The table below collects the volume per atom, formation energy and density of states near the Fermi level for 10 crystals that contain tantalum, computed with PBEsol in VASP 6.6.1. One column doesn't come from the calculations at all. The mean atomic mass follows directly from each formula.

```
crystal,structure,volume per atom (Å³),mean atomic mass (u),formation energy (eV/atom),DOS within 0.2 eV of the Fermi level (states/eV per atom)
ZrTa2W2C5,Imm2,10.95,88,-0.3939,0.40
TaWMo3N5,P3m1,10.12,72,-0.6469,0.44
TaNiSiGe,Pm,14.31,85,-0.3182,0.42
HfTaNbSi6,P2,14.78,69,-0.6244,0.22
TaNb2P3,Cm,15.52,77,-1.0757,0.19
Ta4CN3,P-3m1,10.80,97,-0.9888,0.31
Ta6AuPd,Pm-3,17.14,174,-0.1206,1.20
TaRu2,cubic Laves,15.10,128,-0.0382,1.17
TaNb4P5,Amm2,15.56,71,-1.0770,0.23
Ta3Al5W2,P4/mmm,15.87,105,-0.0771,0.57
```

If we look down the density of states near the Fermi level column, Ta6AuPd has the highest density of states near the Fermi level, 1.20 states/eV per atom, while TaNb2P3 has the lowest density of states near the Fermi level, 0.19 states/eV per atom. As a rough rule in this table, a higher formation energy goes along with a higher density of states near the Fermi level, with some exceptions.

One exception is ZrTa2W2C5 against TaWMo3N5: ZrTa2W2C5 has the higher formation energy (-0.3939 eV/atom against -0.6469 eV/atom), yet its density of states near the Fermi level is lower, 0.40 states/eV per atom against 0.44 states/eV per atom. The 3 crystals that contain niobium have a mean density of states near the Fermi level of 0.21 states/eV per atom, and the rest a mean of 0.64 states/eV per atom.